Table of crystals that contain gallium with maximum zone-centre phonon frequency without LO shift and effective hole mass

The table below lists the maximum zone-centre phonon frequency without LO shift and effective hole mass of 15 crystals that contain gallium, all calculated with PBEsol in VASP 6.6.1.

| crystal | structure | max. phonon at Γ, no LO shift (cm⁻¹) | hole mass (mₑ) |
|---|---|---|---|
| VGaO4 | Cmmm | 794.21 | 1.779 |
| Mg2GaIn3O8 | R-3m | 609.16 | 1.321 |
| LiGaO2 | P4/mmm | 677.91 | 1.176 |
| Y2AlGaN4 | I-4 | 658.64 | 1.130 |
| GaInCdO4 | R3m | 601.87 | 0.902 |
| GaAlN2 | C2/m | 686.75 | 0.633 |
| YScGaN3 | P3m1 | 611.62 | 0.610 |
| Al4GaAsP4 | Cm | 435.20 | 0.332 |
| Al4GaAsP4 | R3m | 465.29 | 0.323 |
| Al2GaP3 | P3m1 | 441.15 | 0.285 |
| GaInCdTe4 | P222 | 208.32 | 0.204 |
| Ga3InP4 | P-4m2 | 367.70 | 0.191 |
| AlGa2SbP2 | Imm2 | 406.53 | 0.185 |
| Al4GaSb5 | Imm2 | 317.78 | 0.144 |
| AlGaInAs3 | Cm | 347.44 | 0.093 |

The highest maximum zone-centre phonon frequency without LO shift in the table belongs to VGaO4 (794.21 cm⁻¹). The lowest belongs to GaInCdTe4 (208.32 cm⁻¹). Looking down the columns, crystals with a higher maximum zone-centre phonon frequency without LO shift usually also show a larger effective hole mass. Compare GaAlN2 with Mg2GaIn3O8. Although GaAlN2 has the higher maximum zone-centre phonon frequency without LO shift, 686.75 cm⁻¹ against 609.16 cm⁻¹, its effective hole mass of 0.633 mₑ is smaller than that of Mg2GaIn3O8, 1.321 mₑ. Splitting the table helps here: 4 crystals contain oxygen, with a mean maximum zone-centre phonon frequency without LO shift of 670.79 cm⁻¹, while the others average 449.67 cm⁻¹. With a maximum zone-centre phonon frequency without LO shift of 609.16 cm⁻¹ for Mg2GaIn3O8 and 611.62 cm⁻¹ for YScGaN3, the two are close in that respect, yet the effective hole mass is quite different (1.321 mₑ versus 0.610 mₑ).